## Crystals of space group C2/c that contain chlorine: lattice parameter a and lattice parameter b

We calculated the lattice parameter a and lattice parameter b of 6 crystals of space group C2/c that contain chlorine with PBEsol in Quantum ESPRESSO 7.5, and the results are listed below.

| crystal | a (Å) | b (Å) |
|---|---|---|
| CaNiCl5 | 10.3871 | 6.939 |
| CaCoCl5 | 10.3309 | 7.229 |
| CaCrCl5 | 10.6098 | 7.615 |
| CaVCl5 | 10.8227 | 7.733 |
| CaTiCl5 | 10.9419 | 7.793 |
| Hg2P3Cl | 7.8441 | 8.807 |

Of all the crystals in the table, CaTiCl5 has the largest lattice parameter a at 10.9419 Å, while Hg2P3Cl has the smallest lattice parameter a at 7.8441 Å. Sorting by lattice parameter a leaves the lattice parameter b scattered without a clear pattern.